This entry records the distance to the site's neighbours, substitution energy and maximum gap near the Fermi level of 13 antimony-doped crystals. The values came from PBE calculations run in VASP 6.6.1.

```
crystal    crystal structure                             defect  mean distance to neighbours (Å)  substitution energy (eV)  max. gap near the Fermi level (eV)
C                    diamond         Sb-doped, cell of 54 atoms                           1.8981                     16.16                                3.52
MgO                rock salt         Sb-doped, cell of 54 atoms                           2.3053                      8.52                                2.93
MgZn2O3               Cmc2_1         Sb-doped, cell of 24 atoms                           2.2184                      5.21                                1.40
Rb2TiCl6               Fm-3m         Sb-doped, cell of 36 atoms                           2.5375                      4.30                                1.23
Ge3N4                  I-43d         Sb-doped, cell of 28 atoms                           2.0874                      3.02                                0.80
Al2SeS                     –  Sb-doped, sheet, cell of 36 atoms                           2.7139                      2.84                                1.25
WS2                        –  Sb-doped, sheet, cell of 36 atoms                           2.7999                      2.67                                1.55
Pb6Te5Se                C2/m         Sb-doped, cell of 24 atoms                           3.1817                      1.34                                0.56
Al2In3P5                 R3m         Sb-doped, cell of 30 atoms                           2.7056                      1.07                                0.74
AlGa3P4                P-4m2         Sb-doped, cell of 32 atoms                           2.5802                      1.05                                1.26
Si5Ge                   C2/m         Sb-doped, cell of 24 atoms                           2.5995                      0.92                                0.45
ZrSn2S6                    –  Sb-doped, sheet, cell of 27 atoms                           2.6126                      0.68                                0.47
GeSn2Te2S               P3m1         Sb-doped, cell of 24 atoms                           3.0341                      0.58                                0.37
```

The substitution energy ranged from 0.58 eV for Sb-doped GeSn2Te2S up to 16.16 eV for Sb-doped C. In most cases, a crystal with a larger maximum gap near the Fermi level also showed a higher substitution energy. Sb-doped WS2 and Sb-doped Rb2TiCl6 were one exception. Although Sb-doped WS2 had the larger maximum gap near the Fermi level (1.55 eV, against 1.23 eV for Sb-doped Rb2TiCl6), its substitution energy of 2.67 eV was lower than the 4.30 eV of Sb-doped Rb2TiCl6.